The table below lists 7 crystals that contain aluminium with their formation energy, Debye temperature, longitudinal speed of sound and Young's modulus. All values were calculated with PET-MAD-S 1.6 in UPET.

<table>
<tr><th>crystal</th><th>formation energy (eV/atom)</th><th>elastic Debye temperature (K)</th><th>longitudinal speed of sound (km/s)</th><th>Young's modulus (GPa)</th></tr>
<tr><td>AlGa2Cd3Bi3Te3 (Cc)</td><td>-0.292</td><td>179.5</td><td>3.23</td><td>48.97</td></tr>
<tr><td>Sr2AlInSn2 (P6_3mc)</td><td>-0.570</td><td>233.2</td><td>3.75</td><td>60.79</td></tr>
<tr><td>AlIn2Sb2P (I-4m2)</td><td>-0.255</td><td>238.1</td><td>4.12</td><td>62.97</td></tr>
<tr><td>AlCuPt2 (I-4m2)</td><td>-0.608</td><td>254.1</td><td>4.22</td><td>130.63</td></tr>
<tr><td>SrAl2Ga2 (P-3m1)</td><td>-0.246</td><td>254.8</td><td>4.24</td><td>49.79</td></tr>
<tr><td>AlTlCu2SeS3 (P1)</td><td>-0.627</td><td>272.9</td><td>4.47</td><td>71.28</td></tr>
<tr><td>Al4RuOs (P2_1/c)</td><td>-0.629</td><td>493.6</td><td>6.19</td><td>255.39</td></tr>
</table>

Among these crystals, SrAl2Ga2 has the highest formation energy (-0.246 eV/atom) and Al4RuOs the lowest (-0.629 eV/atom). Crystals with a higher formation energy tend to have a lower Young's modulus, though not in every case. Not every pair follows this. For AlIn2Sb2P the formation energy is -0.255 eV/atom and the Young's modulus is 62.97 GPa. For AlGa2Cd3Bi3Te3 they are -0.292 eV/atom and 48.97 GPa. So the higher formation energy here comes with the higher Young's modulus. The formation energy of AlTlCu2SeS3 (-0.627 eV/atom) is very close to that of Al4RuOs (-0.629 eV/atom). Their Young's modulus, 71.28 GPa and 255.39 GPa, is clearly different.